Point defects in crystals that contain zirconium, computed defect formation energy, maximum shift of a host atom and outward shift of the neighbours

For 10 point defects in crystals that contain zirconium, defect formation energy, maximum shift of a host atom and outward shift of the neighbours were calculated with SevenNet-0, using SevenNet 0.13.0. The results are tabulated below.

| crystal | crystal structure | defect | defect formation energy (eV) | max. shift of a host atom (Å) | mean outward shift of neighbours (Å) |
|---|---|---|---|---|---|
| ZrHfAl4C5 | R3m | Al vacancy (site 2 of 4), cell of 32 atoms | 4.6 | 0.215 | 0.141 |
| Zr2HfTi3N6 | Cm | Ti vacancy (site 1 of 3), cell of 35 atoms | 3.3 | 0.138 | 0.105 |
| ZrHfW4 | F-43m | W-on-Zr antisite, cell of 24 atoms | 1.4 | 0.054 | -0.045 |
| Sr2ZrHfO6 | Pmna | Zr vacancy, cell of 39 atoms | 15.7 | 0.321 | 0.037 |
| Ba2ZrSnO6 | Fm-3m | O vacancy, cell of 39 atoms | 4.5 | 0.268 | 0.004 |
| Zr3Hf2CN4 | R3m | Zr vacancy (site 1 of 3), cell of 29 atoms | 4.7 | 0.121 | 0.104 |
| ZrN | I4/mmm | N vacancy, −3% biaxial strain in the (001) plane, cell of 31 atoms | -0.6 | 0.035 | -0.022 |
| ScZrTaO6 | P4_2nm | Sc-on-Zr antisite, cell of 36 atoms | 1.3 | 0.065 | 0.009 |
| Zr3NbO8 | Pmm2 | O vacancy (site 2 of 6), cell of 23 atoms | 5.6 | 0.361 | 0.167 |
| ZrCoSb | half-Heusler | Sb-on-Co antisite, cell of 24 atoms | 2.9 | 0.284 | 0.220 |

A higher defect formation energy generally goes with a larger maximum shift of a host atom, though not in every case. Compare the Zr vacancy in Zr3Hf2CN4 and the Sb-on-Co antisite in ZrCoSb: defect formation energy is 4.7 eV and 2.9 eV, maximum shift of a host atom is 0.121 Å and 0.284 Å. So the Zr vacancy in Zr3Hf2CN4 has the higher defect formation energy but the smaller maximum shift of a host atom. Averaged over the 4 crystals that contain oxygen, defect formation energy is 6.8 eV. Over the remaining crystals it is 2.7 eV. Neutral defects only. Each energy assumes atoms are exchanged with the pure elements.